Calculations with PBE, run in SIESTA, provide the band gap and electron affinity of the 13 films that contain barium listed below. All calculations start from geometries that had been relaxed with PBEsol.

```
crystal	crystal structure	film	band gap (eV)	electron affinity (eV)
BaP2C(10-10)	R-3m	9.0 Å	0.9	3.33
BaSrPI(11-20)	R3m	9.2 Å	1.6	1.08
BaZrS3(001)	Pnma	13.9 Å	0.9	4.66
BaSrZn2S2O2(010)	Amm2	5.8 Å	2.3	2.07
BaHfTe3(100)	Pnma	16.1 Å	0.7	4.31
BaLa2ZrO6(001)	P2_1/c	6.0 Å	3.0	1.34
Ba2LaTaO6(010)	C2/m	12.1 Å	2.8	1.75
BaSrHf2O6(100)	I-42m	11.6 Å	3.8	1.76
Ba2Bi2Se3O2(010)	C2/m	8.3 Å	1.5	2.67
Ba3In2O6(101)	I4/mmm	4.1 Å	1.3	2.81
BaTe(110)	rock salt	14.7 Å	1.8	1.76
BaCSNCl(010)	P2_1/m	9.2 Å	4.1	1.54
Ba2LaNbO6(010)	C2/m	12.1 Å	3.0	1.75
```

Among the crystals in the table, BaCSNCl(010) has the largest band gap, at 4.1 eV, while BaHfTe3(100) has the smallest, at 0.7 eV. As a rule, those crystals whose band gap is larger have an electron affinity that is smaller. Not every crystal fits. BaSrHf2O6(100) has a larger band gap than BaSrPI(11-20) (3.8 eV against 1.6 eV), but a larger electron affinity (1.76 eV against 1.08 eV). Averaged over the 3 crystals that contain lanthanum, the band gap is 2.9 eV. For the remaining crystals the average is 1.9 eV.